The following table collects calculated density and mean nearest-neighbour distance for 14 crystals that contain niobium. We obtain them with CHGNet 0.3.0 in the chgnet package. We take the mean atomic mass from the chemical formula. No calculation is needed for it.

| crystal | structure | density (g/cm³) | mean atomic mass (u) | mean nearest-neighbour distance (Å) |
|---|---|---|---|---|
| TaNbV2O10 | Pm | 4.68 | 38.27 | 1.801 |
| Ta2NbVO10 | Pm | 5.68 | 47.55 | 1.853 |
| LiNb2O5 | Pnma | 4.04 | 34.09 | 1.903 |
| LaNbO4 | C2/c | 5.69 | 49.30 | 1.999 |
| NbIn2SbO8 | P2 | 6.28 | 47.69 | 2.003 |
| NbCrW2N4 | P3m1 | 11.70 | 71.08 | 2.150 |
| TaNbN2 | C2/m | 11.43 | 75.47 | 2.164 |
| LaNbO4 | P-4m2 | 6.37 | 49.30 | 2.180 |
| NbFeSe2O2 | Cmmm | 5.71 | 56.45 | 2.216 |
| NbN | WC type | 7.99 | 53.46 | 2.247 |
| NbMnP | Pnma | 7.52 | 59.61 | 2.387 |
| NbNi3 | I4/mmm | 8.98 | 67.25 | 2.580 |
| NbW | CsCl type | 13.37 | 138.37 | 2.816 |
| NbPb2 | P6_222 | 11.71 | 169.10 | 3.078 |

The density ranges from 4.04 g/cm³ for LiNb2O5 to 13.37 g/cm³ for NbW. Crystals with a higher density mostly have a higher mean atomic mass as well. Compare LaNbO4 (P-4m2) with NbFeSe2O2: the density is 6.37 g/cm³ for LaNbO4 (P-4m2) and 5.71 g/cm³ for NbFeSe2O2, while the mean atomic mass is 49.30 u and 56.45 u. So the crystal with the higher density here has the lower mean atomic mass. More room per atom explains the lower density of NbFeSe2O2: each atom occupies 16.424 Å³, against 12.843 Å³ in LaNbO4 (P-4m2). This difference exceeds the effect of its heavier atoms. The 7 crystals that contain oxygen have a mean density of 5.49 g/cm³, the others a mean of 10.39 g/cm³. With 11.70 g/cm³ and 11.71 g/cm³, NbCrW2N4 and NbPb2 almost match in density, yet they reach a mean atomic mass of 71.08 u and 169.10 u.